Using GPAW, PBE+D3(BJ) calculations were carried out for 10 crystals that contain boron. The table holds their calculated minimum direct gaps. The geometries came from an earlier relaxation with PBEsol. The mean atomic masses were derived from the formulas alone.

| crystal | structure | minimum direct gap (eV) | mean atomic mass (u) |
|---|---|---|---|
| AlB2Sb3 | I-4m2 | 0.2 | 69 |
| Ga3B3AsN5 | Cm | 0.7 | 32 |
| GaB4P5 | Cm | 0.7 | 27 |
| NaAgB2Se4 | I422 | 1.1 | 59 |
| GaCu2BS4 | I-4 | 1.8 | 42 |
| BP | wurtzite | 2.7 | 21 |
| LiBO2 | P2_1/c | 5.7 | 12 |
| LiBe2BO3F2 | R32 | 6.3 | 14 |
| KBe2BO3F2 | R32 | 6.3 | 17 |
| BN | zinc blende | 8.9 | 12 |

Across the table, the minimum direct gap ranged from 0.2 eV for AlB2Sb3 to 8.9 eV for BN. Where the mean atomic mass was higher, the minimum direct gap was usually smaller. GaCu2BS4 and GaB4P5 went against this tendency. GaCu2BS4 had the higher mean atomic mass (42 u against 27 u), yet its minimum direct gap (1.8 eV) was larger than that of GaB4P5 (0.7 eV). Some of the crystals here exist only on paper, and the calculations did not indicate which of them can be made.